We start from a table of 13 crystals of four elements. The columns give the band gaps, which were obtained from r2SCAN calculations run in VASP 6.6.1. Before these calculations, the crystal structures had been relaxed with LDA. Note the difference in kind here: the mean atomic mass comes from the formula alone, not from the calculations.

```
crystal             band gap (eV)  mean atomic mass (u)
AlGa2InS6 (R3)              1.653                    47
ScHf2NbO8 (Cmm2)            3.203                    52
Cs2CdSe2O6 (R-3m)           4.672                    57
La2LuAlO6 (R-3)             4.796                    58
Hf3TiSi2C6 (P31m)           0.798                    59
Ba2HfTiO6 (Amm2)            3.077                    60
TiCrPb2O6 (P4/mmm)          0.000                    61
YGaBiN3 (P3m1)              0.774                    68
ZrRuPb2O6 (Pmm2)            0.000                    70
WMoSi3Ge (P4mm)             0.000                    73
HfNbPb2O6 (P4/mmm)          0.000                    78
Cs4VTlP4 (I222)             0.568                    91
MnFeNiPt (Cmmm)             0.000                    91
```

Comparing the columns, crystals with a larger band gap mostly have a lower mean atomic mass. A departure from this is found for La2LuAlO6 and AlGa2InS6. Although the band gap of La2LuAlO6 is larger (4.796 eV versus 1.653 eV), its mean atomic mass is higher (58 u versus 47 u). The same kind of exception turns up again for Cs4VTlP4 and TiCrPb2O6. Here Cs4VTlP4 has the larger band gap, 0.568 eV against 0.000 eV for TiCrPb2O6, yet its mean atomic mass of 91 u is higher than the 61 u found for TiCrPb2O6. The 3 crystals that contain lead have a mean band gap of 0.000 eV. For the others, the mean is 1.954 eV.